Defect formation energy, gap between filled and empty levels, maximum shift of a host atom and outward shift of the neighbours for a set of point defects in crystals that contain boron

The table lists the defect formation energy, gap between filled and empty levels, maximum shift of a host atom and outward shift of the neighbours of 6 point defects in crystals that contain boron. All values were calculated with PBE+D3(BJ) in VASP.

```
crystal,crystal structure,defect,defect formation energy (eV),gap between filled and empty levels (eV),max. shift of a host atom (Å),mean outward shift of neighbours (Å)
AlBPN,P-6m2,"B-on-P antisite, cell of 48 atoms",2.232,0.00,0.1,-0.131
Al2GaB3N6,Cm,"Ga-on-B antisite (site 1 of 3), cell of 36 atoms",2.884,1.27,0.3,0.238
GaBPN,P-6m2,"P-on-B antisite, cell of 36 atoms",1.015,0.05,0.3,0.041
Al2GaB3P3N3,P-62m,"Al-on-B antisite (site 2 of 2), cell of 36 atoms",-0.443,0.00,0.9,-0.060
AlB5P3N3,Cm,"B vacancy (site 5 of 5), cell of 35 atoms",1.590,0.00,1.0,0.117
NaBH8O7,P-1,"O vacancy (site 5 of 7), cell of 33 atoms",3.638,3.95,1.1,-1.043
```

The gap between filled and empty levels and the defect formation energy tend to rise together. The tendency does not hold for the P-on-B antisite in GaBPN and the B-on-P antisite in AlBPN. Although the gap between filled and empty levels of the P-on-B antisite in GaBPN is larger (0.05 eV against 0.00 eV), its defect formation energy is lower (1.015 eV against 2.232 eV). Each defect is neutral, and its energy is for atoms exchanged with the pure elements.